The following table contains the band gap and effective electron mass of 12 crystals that contain oxygen. None of the values are measured. They were obtained from calculations with GLLB-SC in GPAW 26.7.0. The crystal structures were relaxed beforehand with a different method, PBEsol.

| crystal | structure | band gap (eV) | electron mass (mₑ) |
|---|---|---|---|
| KAlSiO4 | P31c | 8.63 | 0.54 |
| CsAlO2 | Fd-3m | 8.20 | 0.38 |
| HfO2 | P4_2/mnm | 7.01 | 0.85 |
| NaGaO2 | R-3m | 6.03 | 0.39 |
| TiO2 | Pnma | 5.50 | 5.13 |
| Ga2O3 | Cmc2_1 | 5.34 | 0.39 |
| Si2As3PO14 | P1 | 5.08 | 0.56 |
| ZrWMoO8 | Cm | 5.05 | 1.27 |
| TiO2 | P4_2/nmc | 4.52 | 1.03 |
| Sr2CaMoO6 | Fm-3m | 4.12 | 1.24 |
| NaBiO3 | R-3 | 3.19 | 0.52 |
| Bi2SeO2 | I4/mmm | 1.71 | 0.21 |

For the crystals listed, the band gap and the effective electron mass appear to vary independently of each other. Of all the entries, Bi2SeO2 shows the smallest effective electron mass and TiO2 (Pnma) the largest, with values of 0.21 mₑ and 5.13 mₑ respectively. Calculations of this kind do not show whether all of these crystals can be made, and some of them exist only on paper.